Crystals that contain germanium: calculated band gaps

The band gaps given here for 15 crystals that contain germanium are results of G0W0@PBE calculations run in VASP 6.6.1. The crystal structures had been relaxed beforehand with a different method, PBEsol. The mean atomic mass column is derived from the formula, not from the calculations.

```
crystal                mean atomic mass (u)  band gap (eV)
Ge4TeSeS2 (Pm)                         70.2            0.2
ScAuGe (half-Heusler)                 104.9            0.3
TiGe (zinc blende)                     60.2            0.4
Si3Ge4Sn (P-43m)                       61.7            0.7
Cs2Ge2Br3Cl3 (Cm)                      75.7            1.5
CsGeI2Br (Pmmm)                       107.8            2.2
SrSiGePbO6 (Pmmm)                      49.2            2.4
GeC (P6_3mc)                           42.3            2.9
Zn2GeSnO6 (R3)                         41.8            3.1
SiGeSn2O8 (P2/m)                       38.8            3.4
TiGeO4 (Pnc2)                          30.7            4.2
TiGeO4 (I-4m2)                         30.7            4.3
ZrHfGe2O8 (I-4)                        45.2            6.0
Ti2GeO6 (C222)                         29.4            6.3
SiGeO4 (P2_1)                          27.5            7.3
```

SiGeO4 has the largest band gap in the set, 7.3 eV, while Ge4TeSeS2 has the smallest band gap, 0.2 eV. In general, the band gap is smaller where the mean atomic mass is higher. An exception appears when CsGeI2Br is compared with Ge4TeSeS2. With a mean atomic mass of 107.8 u against 70.2 u, CsGeI2Br has the higher mean atomic mass, while its band gap (2.2 eV) is larger than that of Ge4TeSeS2 (0.2 eV). The 8 crystals that contain oxygen have a mean band gap of 4.6 eV. The others have a mean band gap of 1.2 eV.